**Formation energy and mean nearest-neighbour distance in crystals of three elements, computed values**

We ran PBEsol calculations in VASP for 10 crystals of three elements. The table shows the resulting formation energy and mean nearest-neighbour distance.

| crystal | formation energy (eV/atom) | mean nearest-neighbour distance (Å) |
|---|---|---|
| Ag7Au2Sn3 (P3m1) | 0.06 | 2.89 |
| VIr2W (Imma) | −0.34 | 2.57 |
| MgHg2Te3 (I-4m2) | −0.36 | 2.80 |
| LiMg2Au (Heusler) | −0.48 | 2.82 |
| Al2GaP3 (Cm) | −0.52 | 2.36 |
| NaBrO3 (R3m) | −0.66 | 1.83 |
| KTiSe2 (R3m) | −1.20 | 2.75 |
| ZnPtF6 (R-3m) | −1.61 | 1.97 |
| Zr3Hf3N8 (R-3m) | −1.74 | 2.12 |
| Ta8Ag2O21 (C2/m) | −2.63 | 1.98 |

Ag7Au2Sn3 has the largest mean nearest-neighbour distance in the table, with 2.89 Å. NaBrO3 has the smallest mean nearest-neighbour distance, with 1.83 Å. Compare the formation energy and mean nearest-neighbour distance columns. Mostly, where the formation energy is higher, the mean nearest-neighbour distance is larger too. Not all crystals follow it. NaBrO3 has a higher formation energy than Zr3Hf3N8, −0.66 eV/atom versus −1.74 eV/atom. Its mean nearest-neighbour distance, however, is smaller: 1.83 Å versus 2.12 Å.